## Computed formation energy, mean nearest-neighbour distance and band gap in crystals that contain oxygen

Below are 9 crystals that contain oxygen. Their formation energy, mean nearest-neighbour distance and band gap come from r2SCAN+rVV10 calculations run in the unnamed plane-wave code. The mean atomic mass is not a calculated result. It follows directly from the formula.

| crystal | formation energy (eV/atom) | mean nearest-neighbour distance (Å) | band gap (eV) | mean atomic mass (u) |
|---|---|---|---|---|
| Y3O (P6_322) | −1.55 | 2.4438 | 0.0 | 71 |
| Sc3O (P6_322) | −1.61 | 2.2393 | 0.0 | 38 |
| CuSn3O4 (Amm2) | −1.18 | 2.0522 | 0.0 | 60 |
| CdSn3O4 (Amm2) | −1.32 | 2.1632 | 0.0 | 67 |
| Cu2O (Pn-3m) | −0.49 | 1.8314 | 0.8 | 48 |
| ZrAl2PbO6 (R32) | −2.86 | 1.9679 | 2.4 | 45 |
| BaZrAl2O6 (R32) | −3.23 | 1.9909 | 3.5 | 38 |
| YPO4 (I4_1/amd) | −3.36 | 1.6667 | 6.6 | 31 |
| LuPO4 (I4_1/amd) | −3.32 | 1.6570 | 6.9 | 45 |

The mean nearest-neighbour distance ranges from 1.6570 Å for LuPO4 up to 2.4438 Å for Y3O. Crystals with a larger band gap mostly have a smaller mean nearest-neighbour distance, though not in every case. One case against the tendency: BaZrAl2O6 has a band gap of 3.5 eV and Cu2O one of 0.8 eV, but the mean nearest-neighbour distance of BaZrAl2O6 (1.9909 Å) is larger than that of Cu2O (1.8314 Å).